The table lists 6 crystals that contain phosphorus with their product of resistivity and mean free path, Drude plasma energy and density. We calculate all values with PBEsol in the unnamed plane-wave code.

```
crystal           resistivity × mean free path (×10⁻¹⁶ Ω m²)  Drude plasma energy (eV)  density (g/cm³)
CdCuP (P6_3/mmc)                                        16.0                      4.81             6.94
MoP (WC type)                                           10.9                      5.58             7.46
WP (NiAs type)                                          10.2                      6.08            12.53
InP (rock salt)                                          9.6                      6.70             5.96
Ga2SbP (R-3m)                                            8.8                      7.86             6.16
InBP2 (R-3m)                                             7.5                      8.73             5.09
```

The density and the product of resistivity and mean free path tend to rise together. A higher density usually goes with a larger product of resistivity and mean free path. An exception is WP against CdCuP. Its density is higher (12.53 g/cm³ against 6.94 g/cm³), yet its product of resistivity and mean free path is smaller (10.2 ×10⁻¹⁶ Ω m² against 16.0 ×10⁻¹⁶ Ω m²). WP has the highest density in the table, at 12.53 g/cm³. InBP2 has the lowest, at 5.09 g/cm³.